Below are the density of states near the Fermi level and work function for 14 films that contain iridium, calculated with PBEsol as implemented in VASP.

```
crystal               crystal structure                     film  DOS within 0.2 eV of the Fermi level (states/eV per atom)  work function (eV)
CoIrRu(0001)                          –  13 Å, Co at the surface                                                       1.28                4.92
Al4NiIr2Ru(10-10)                  R-3m                    4.8 Å                                                       0.74                4.83
Al3Rh2Ir(001)                      C2/m                   12.6 Å                                                       0.29                5.02
PdIrSi2(100)                     Pmn2_1                    8.7 Å                                                       0.41                4.85
Ga3Ir(100)                     P4_2/mnm                   16.2 Å                                                       0.33                4.78
PdIr(11-20)                        R-3m                    6.8 Å                                                       1.76                4.92
Li2GaIr(110)                      F-43m                    6.3 Å                                                       0.24                3.80
CoNiIrSi6(100)                     Imm2                    7.6 Å                                                       0.44                5.02
PdIrGe(100)                      P4/nmm                    5.8 Å                                                       0.83                4.97
CuIr(110)                        P4/mmm                   11.3 Å                                                       1.72                5.29
Al3Ir(010)                         C2/m                    7.3 Å                                                       0.43                4.46
Co3Ni5Ir2Si20(11-20)                  –   9 Å, Ir at the surface                                                       0.34                5.02
CoIr2(100)                         Immm                    6.7 Å                                                       1.36                4.74
CdIr4(10-11)                       R-3m                    7.1 Å                                                       1.24                4.94
```

Of all the entries, CuIr(110) shows the largest work function (5.29 eV) and Li2GaIr(110) the smallest (3.80 eV). Comparing the work function with the density of states near the Fermi level row by row, no consistent pattern shows up. Despite a very similar work function, 4.92 eV and 4.97 eV, the density of states near the Fermi level of PdIr(11-20) (1.76 states/eV per atom) is clearly different from that of PdIrGe(100) (0.83 states/eV per atom).